Crystals that contain oxygen: minimum optical phonon frequency, Poisson's ratio and transverse speed of sound

Below you'll find minimum optical phonon frequency, Poisson's ratio and transverse speed of sound for 7 crystals that contain oxygen. These are calculated values (MACE-MPA-0, run in MACE).

<table>
<tr><th>crystal</th><th>min. optical phonon at Γ (cm⁻¹)</th><th>Poisson's ratio</th><th>transverse speed of sound (km/s)</th></tr>
<tr><td>Lu2ScAlO6 (C2/m)</td><td>−78.20</td><td>0.395</td><td>2.24</td></tr>
<tr><td>MnSbO3 (R3m)</td><td>160.14</td><td>0.319</td><td>2.43</td></tr>
<tr><td>KBa3Ru2O9 (P6_3/mmc)</td><td>−40.13</td><td>0.292</td><td>2.44</td></tr>
<tr><td>Sc2ZnGeO6 (P-6m2)</td><td>−42.90</td><td>0.358</td><td>3.03</td></tr>
<tr><td>CaNbAsO6 (P312)</td><td>75.70</td><td>0.302</td><td>3.29</td></tr>
<tr><td>LaMgPO (R-3m)</td><td>79.18</td><td>0.275</td><td>3.31</td></tr>
<tr><td>CaTiAl2O6 (P4/mmm)</td><td>−321.07</td><td>0.245</td><td>5.34</td></tr>
</table>

- Of all the crystals listed, Lu2ScAlO6 has the highest Poisson's ratio and CaTiAl2O6 the lowest Poisson's ratio: 0.395 and 0.245, respectively.
- Crystals with a higher transverse speed of sound mostly have a lower Poisson's ratio, though not in every case.
- One exception is Sc2ZnGeO6 compared with MnSbO3: the transverse speed of sound of Sc2ZnGeO6 is higher (3.03 km/s against 2.43 km/s), but its Poisson's ratio is higher, at 0.358 against 0.319.

In the table, a frequency with a minus sign is an imaginary frequency. Where one shows up, the structure is not stable in the form it was computed in.